# Calculated maximum zone-centre phonon frequency without LO shift and effective electron mass for crystals of four elements

Below are calculated maximum zone-centre phonon frequency without LO shift and effective electron mass for 8 crystals of four elements. Method: PBEsol, program: Quantum ESPRESSO.

```
crystal             max. phonon at Γ, no LO shift (cm⁻¹)  electron mass (mₑ)
ZnInPS (R3m)                                         344                 0.1
MgZn3TeS3 (P3m1)                                     362                 0.1
MgZnGeO3 (P3m1)                                      561                 0.8
Sc2Ga3InN6 (P-3m1)                                   657                 0.4
B3SbAsP (Imm2)                                       722                 0.3
ScAl2GaN4 (P3m1)                                     773                 1.0
ScHf2TaO8 (I-4)                                      795                 1.7
Li2VSbO6 (R-3)                                       797                 1.2
```

Averaged over the 3 crystals that contain oxygen, the effective electron mass is 1.2 mₑ. For the rest it is 0.4 mₑ. As a rule, though with exceptions, the effective electron mass is larger where the maximum zone-centre phonon frequency without LO shift is higher. B3SbAsP and MgZnGeO3 go against this. B3SbAsP has the higher maximum zone-centre phonon frequency without LO shift of the two (722 cm⁻¹ against 561 cm⁻¹), yet its effective electron mass is smaller: 0.3 mₑ against 0.8 mₑ.